Calculated gap between filled and empty levels and maximum atomic spin moment of point defects in crystals that contain magnesium

For 14 point defects in crystals that contain magnesium, we calculated gap between filled and empty levels and maximum atomic spin moment with HSE06@PBE, using GPAW. The results are given in the following table. The geometries were taken from an earlier relaxation with r2SCAN.

```
crystal     crystal structure                               defect  gap between filled and empty levels (eV)  max. spin moment of an atom (μB)
MgZn3Cl8                   P1            S-doped, cell of 24 atoms                                     2.320                             0.460
Na2MgSe2                 Ibam            P-doped, cell of 30 atoms                                     1.164                             0.251
SrMg2N2                  P4mm           Si-doped, cell of 40 atoms                                     0.766                             0.163
Mg3ZnO4                  C2/m           Au-doped, cell of 32 atoms                                     1.957                             0.489
MgS                  wurtzite                             6.25% As                                     1.243                             0.251
Mg3Se2S                 I-4m2                               10% Sb                                     1.158                             0.245
MgZn2CdO4                Amm2           Ag-doped, cell of 32 atoms                                     1.270                             0.296
CsMgCl3              P6_3/mmc            S-doped, cell of 30 atoms                                     2.147                             0.434
Mg3CdF8                  C2/m                              12.5% O                                     3.638                             0.517
CsMgF3       cubic perovskite                             12.5% In                                     1.371                             0.335
MgCd3O4                  Amm2           Ag-doped, cell of 32 atoms                                     1.207                             0.297
Mg2ZrO4                 I-42d                              12.5% N                                     2.553                             0.271
Mg2SiGeN4                 I-4         Si vacancy, cell of 39 atoms                                     1.646                             0.284
MgCdSiSnO6                 R3  Cd-on-Sn antisite, cell of 70 atoms                                     1.101                             0.160
```

The maximum atomic spin moment and the gap between filled and empty levels tend to rise together: a larger maximum atomic spin moment usually comes with a larger gap between filled and empty levels. Not every pair follows the rule. For CsMgF3 with 12.5% In the maximum atomic spin moment is 0.335 μB and for Mg2ZrO4 with 12.5% N it is 0.271 μB, yet the gap between filled and empty levels of CsMgF3 with 12.5% In (1.371 eV) is smaller than that of Mg2ZrO4 with 12.5% N (2.553 eV).